Here we look at 9 crystals that contain oxygen. Their maximum atomic spin moment and band gap were calculated with PBEsol+U, using SIESTA 5.4.2, and are given in the table. The structures we used were relaxed beforehand with a different method, r2SCAN. Only the mean atomic mass is not a calculated result here. It follows from the formula alone. These results do not tell us if all the crystals can be made in practice. Some of them have only been described on paper.

| crystal | mean atomic mass (u) | max. spin moment of an atom (μB) | band gap (eV) |
|---|---|---|---|
| BaSrNiWO6 (F-43m) | 56.3 | 1.7 | 2.7 |
| LaFe3B4O12 (R32) | 27.1 | 4.3 | 2.0 |
| NiSnO3 (R-3) | 45.1 | 1.7 | 1.8 |
| Ba3Mn2O8 (R-3m) | 50.0 | 1.9 | 1.6 |
| ZnCuSn4O10 (Amm2) | 47.7 | 0.7 | 1.1 |
| CoSnO3 (R-3) | 45.1 | 2.7 | 1.0 |
| MnCuO2 (P-1) | 37.6 | 3.8 | 1.0 |
| CoRh2O4 (spinel) | 47.0 | 2.6 | 0.7 |
| MnO2 (P4_2nm) | 29.0 | 2.9 | 0.7 |

Crystals with a larger maximum atomic spin moment mostly have a lower mean atomic mass. This does not hold for BaSrNiWO6 and ZnCuSn4O10, though: the maximum atomic spin moment of BaSrNiWO6 is larger (1.7 μB compared with 0.7 μB), yet its mean atomic mass is higher than that of ZnCuSn4O10 (56.3 u compared with 47.7 u). Of all the crystals in the table, LaFe3B4O12 has the largest maximum atomic spin moment (4.3 μB) and ZnCuSn4O10 the smallest (0.7 μB). The 3 crystals that contain tin have a mean maximum atomic spin moment of 1.7 μB, compared with 2.9 μB for the others.